What follows is a table of minimum optical phonon frequency, density and maximum zone-centre phonon frequency without LO shift for 8 crystals that contain lutetium, all of it calculated with PBEsol in GPAW.

| crystal | min. optical phonon at Γ (cm⁻¹) | density (g/cm³) | max. phonon at Γ, no LO shift (cm⁻¹) |
|---|---|---|---|
| LuPt3 (Cu3Au type) | 121 | 19.30 | 170 |
| LuPd3 (Cu3Au type) | 117 | 12.61 | 183 |
| Lu2O3 (P-3m1) | 101 | 10.53 | 535 |
| LuAlAu (half-Heusler) | 132 | 9.95 | 208 |
| LuRu2Si2 (I4/mmm) | 107 | 9.03 | 433 |
| LuCdSn (half-Heusler) | 110 | 8.84 | 148 |
| LuZnAgP2 (P3m1) | 84 | 7.51 | 307 |
| LuMg3 (Cu3Au type) | 152 | 4.34 | 230 |

LuPt3 has the highest density here (19.30 g/cm³), while LuMg3 sits at the other end with 4.34 g/cm³. There is no obvious pattern connecting the density with the maximum zone-centre phonon frequency without LO shift in this set.